# Summary of calculated surface energy, maximum atomic spin moment, mean nearest-neighbour distance and work function in films with (11-20) faces

Below are 10 films with (11-20) faces with their surface energy, maximum atomic spin moment, mean nearest-neighbour distance and work function, each calculated with PBEsol using VASP 6.6.1.

| crystal | crystal structure | film | surface energy (J/m²) | max. spin moment of an atom (μB) | mean nearest-neighbour distance (Å) | work function (eV) |
|---|---|---|---|---|---|---|
| CrB2(11-20) | P6/mmm | 5.9 Å | 2.762 | 0.6 | 1.863 | 5.6 |
| VC(11-20) | WC type | 9.8 Å | 2.800 | 0.4 | 2.012 | 3.8 |
| LaCeO3(11-20) | P3m1 | 3.9 Å | 0.913 | 0.8 | 2.196 | 1.6 |
| Co2Cu(11-20) | CdI2 type | 4.9 Å | 2.542 | 1.8 | 2.349 | 4.5 |
| Ni(11-20) | hcp | 4.9 Å | 2.677 | 0.7 | 2.365 | 4.6 |
| CoPd(11-20) | WC type | 6.6 Å | 2.121 | 2.0 | 2.420 | 4.7 |
| CoRu(11-20) | R-3m | 6.4 Å | 2.984 | 1.5 | 2.450 | 4.6 |
| CoW(11-20) | WC type | 8.1 Å | 3.006 | 0.8 | 2.465 | 4.3 |
| CoPt(11-20) | R-3m | 6.7 Å | 2.396 | 2.0 | 2.499 | 4.9 |
| FePt(11-20) | R-3m | 5.4 Å | 2.263 | 3.0 | 2.525 | 4.8 |

In this table, FePt(11-20) has the largest maximum atomic spin moment, at 3.0 μB, and VC(11-20) the smallest, at 0.4 μB. The maximum atomic spin moment and the mean nearest-neighbour distance tend to move in the same direction here, so crystals with a larger maximum atomic spin moment generally have a larger mean nearest-neighbour distance. The trend does not hold for Co2Cu(11-20) and CoW(11-20). With 1.8 μB against 0.8 μB, Co2Cu(11-20) has the larger maximum atomic spin moment, and still its mean nearest-neighbour distance, at 2.349 Å, is smaller than that of CoW(11-20), at 2.465 Å.